The table lists the degree of spin polarisation near the Fermi level, density of states near the Fermi level and maximum atomic spin moment of 8 crystals that contain iron, calculated with PBE+D2 in Quantum ESPRESSO. Geometries were taken from a preceding PBE relaxation.

| crystal | structure | degree of spin polarisation (%) | DOS within 0.2 eV of the Fermi level (states/eV per atom) | max. spin moment of an atom (μB) |
|---|---|---|---|---|
| Fe3Pd5 | Pmm2 | 63.80 | 0.803 | 3.11 |
| FeCoNiPd | Pmmm | 61.40 | 0.776 | 2.97 |
| Fe2Co3Cu3 | P4mm | 61.18 | 0.835 | 2.74 |
| Fe3Ni5 | Pmm2 | 66.18 | 0.992 | 2.73 |
| CrFeBSb | Pmn2_1 | 7.92 | 0.558 | 1.95 |
| FeGe | P2_13 | 71.38 | 0.880 | 1.20 |
| CrFeBP | Pmn2_1 | 33.87 | 0.571 | 1.15 |
| Ti2MnFe | P4/mmm | 45.73 | 0.620 | 0.76 |

The degree of spin polarisation near the Fermi level of FeGe, 71.38 %, is the maximum of the set. The minimum, 7.92 %, belongs to CrFeBSb. A higher degree of spin polarisation near the Fermi level is mostly accompanied by a higher density of states near the Fermi level. Compared with Fe2Co3Cu3, Fe3Pd5 has a higher degree of spin polarisation near the Fermi level (63.80 % against 61.18 %), while its density of states near the Fermi level is lower (0.803 states/eV per atom against 0.835 states/eV per atom).